For 14 point defects in crystals that contain oxygen I calculated the maximum gap near the Fermi level and maximum atomic spin moment with r2SCAN, using VASP 6.6.1. The results are in the table below. I used structures that had already been relaxed with LDA.

| crystal | crystal structure | defect | max. gap near the Fermi level (eV) | max. spin moment of an atom (μB) |
|---|---|---|---|---|
| CaMoO4 | I4_1/a | 25% Ta | 3.45 | 0.131 |
| ZrGeO4 | I-4m2 | Sc-doped, cell of 30 atoms | 3.79 | 0.136 |
| ScIn3O6 | R3 | Pb-doped, cell of 40 atoms | 1.61 | 0.238 |
| MgZnO2 | P-4m2 | Ag-doped, cell of 32 atoms | 1.46 | 0.343 |
| NaCNO | R3m | Hg-doped, cell of 32 atoms | 1.95 | 0.418 |
| SnSiO4 | Cmmm | Si vacancy, cell of 23 atoms | 3.08 | 0.526 |
| SnO2 | rutile | 25% N, +3% biaxial strain in the (001) plane | 1.32 | 0.620 |
| ScNbPb2O6 | Amm2 | Nb interstitial, cell of 31 atoms | 0.40 | 0.648 |
| Mg4CdCuO6 | P2/m | 16.7% N | 1.73 | 0.667 |
| NbBO4 | I4_1/amd | W-doped, cell of 36 atoms | 2.41 | 0.754 |
| SrTiO3 | cubic perovskite | O interstitial, cell of 41 atoms | 1.55 | 1.044 |
| FeH2SO5 | C2/c | Cl-doped, cell of 36 atoms | 1.19 | 3.495 |
| Li2MnO3 | C2/m | Mn-on-Li antisite (site 2 of 3), cell of 36 atoms | 0.97 | 3.840 |
| KLiMnO2 | C2/m | Li vacancy, cell of 29 atoms | 1.11 | 4.227 |

Of all entries, the Li vacancy in KLiMnO2 has the largest maximum atomic spin moment, at 4.227 μB, and CaMoO4 with 25% Ta has the smallest, at 0.131 μB. Crystals with a larger maximum atomic spin moment mostly have a smaller maximum gap near the Fermi level, though not in every case. One case against the trend: for W-doped NbBO4 the maximum atomic spin moment is 0.754 μB and the maximum gap near the Fermi level is 2.41 eV, for Ag-doped MgZnO2 the maximum atomic spin moment is 0.343 μB and the maximum gap near the Fermi level is 1.46 eV. The larger maximum atomic spin moment here comes with the larger maximum gap near the Fermi level. A further case is the Si vacancy in SnSiO4 compared with Pb-doped ScIn3O6. Its maximum atomic spin moment is larger (0.526 μB versus 0.238 μB), and still the maximum gap near the Fermi level comes out larger for the Si vacancy in SnSiO4, at 3.08 eV against 1.61 eV for Pb-doped ScIn3O6.